# Calculated band gap, work function and surface energy across films with (11-20) faces

Calculations with PBEsol in Quantum ESPRESSO supplied the band gap, work function and surface energy shown here for 9 films with (11-20) faces.

| crystal | crystal structure | film | band gap (eV) | work function (eV) | surface energy (J/m²) |
|---|---|---|---|---|---|
| VCoNiSi3(11-20) | R3m | 5.7 Å | 0.000 | 4.73 | 2.284 |
| InAg(11-20) | P3m1 | 6.2 Å | 0.000 | 4.29 | 0.573 |
| SnPb(11-20) | R-3m | 5.1 Å | 0.000 | 4.09 | 0.442 |
| TaNbC2(11-20) | P-6m2 | 5.5 Å | 0.000 | 4.11 | 2.309 |
| CoNiIrSi6(11-20) | P3m1 | 7.7 Å | 0.000 | 4.92 | 1.617 |
| HfMoN2(11-20) | P-6m2 | 8.8 Å | 0.000 | 4.07 | 2.379 |
| CaMgSi(11-20) | P-6m2 | 11.4 Å | 0.000 | 3.83 | 0.974 |
| AlCuAg2(11-20) | P3m1 | 5.7 Å | 0.000 | 4.23 | 1.270 |
| CrCuS2(11-20) | R3m | 3.5 Å | 0.000 | 4.84 | 0.558 |

- At 2.379 J/m², the surface energy of HfMoN2(11-20) is the highest listed. SnPb(11-20) sits at the other end with 0.442 J/m².
- Sorted by work function, the crystals fall in no recognizable order of surface energy.
- For SnPb(11-20) and HfMoN2(11-20), the work function hardly differs (4.09 eV against 4.07 eV), while the surface energy does (0.442 J/m² against 2.379 J/m²).